**Calculated transverse speed of sound, volume per atom and basal-plane thermal expansion coefficient at 300 K of crystals that contain nitrogen**

Using UPET 0.3.1, the transverse speed of sound, volume per atom and basal-plane thermal expansion coefficient at 300 K were calculated at the PET-OMAD-S level for 9 crystals that contain nitrogen, and the values are summarised in the following table.

\begin{tabular}{lrrrr}
\hline
crystal & structure & transverse speed of sound (km/s) & volume per atom (Å³) & basal-plane thermal expansion coefficient at 300 K (×10⁻⁶/K) \\
\hline
AlIn2N3 & P3m1 & 3.175 & 13.79 & 5.1 \\
NaSnN & P6\_3mc & 2.860 & 17.36 & 8.1 \\
GaAlN2 & R-3m & 5.227 & 8.85 & 9.3 \\
NbN & WC type & 4.740 & 10.67 & 6.4 \\
Ta2VN3 & P-6m2 & 4.092 & 9.96 & 5.3 \\
ZrTiN2 & P-6m2 & 4.621 & 10.52 & 7.2 \\
TaN & I4\_1md & 3.570 & 10.66 & 9.4 \\
NaSbN2 & R-3m & 3.554 & 12.62 & 9.0 \\
ZrTaN2 & P-3m1 & 3.867 & 11.36 & 13.5 \\
\hline
\end{tabular}

Crystals with a larger volume per atom generally have a lower transverse speed of sound. The comparison of NbN with Ta2VN3 runs counter to this trend. Although NbN has the larger volume per atom of the two (10.67 Å³ against 9.96 Å³), its transverse speed of sound is higher (4.740 km/s against 4.092 km/s).